Results for germanium-doped crystals that contain phosphorus: maximum gap near the Fermi level, distance to the site's neighbours and change in volume per atom

The table lists the maximum gap near the Fermi level, distance to the site's neighbours and change in volume per atom of 6 germanium-doped crystals that contain phosphorus, which I calculated with PBEsol in the unnamed plane-wave code.

| crystal | crystal structure | defect | max. gap near the Fermi level (eV) | mean distance to neighbours (Å) | change in volume (%) |
|---|---|---|---|---|---|
| GaP | R-3m | Ge-doped, cell of 52 atoms | 0.6 | 2.40 | -0.035 |
| Ga2AsP | Pm | Ge-doped, cell of 24 atoms | 0.6 | 2.42 | 0.115 |
| BaSrCd4P4 | C2/m | Ge-doped, cell of 30 atoms | 0.5 | 2.69 | 0.726 |
| ZnSnP2 | I-42d | Ge-doped, cell of 40 atoms | 0.8 | 2.36 | -1.196 |
| AlGaInAsP2 | Cm | Ge-doped, cell of 36 atoms | 0.9 | 2.45 | 0.682 |
| Ga5As4P | Imm2 | Ge-doped, cell of 30 atoms | 0.5 | 2.41 | 0.039 |

At the top of the range in distance to the site's neighbours is Ge-doped BaSrCd4P4 with 2.69 Å, at the bottom Ge-doped ZnSnP2 with 2.36 Å. Sorted by change in volume per atom, the crystals stand in exactly the same order as sorted by distance to the site's neighbours.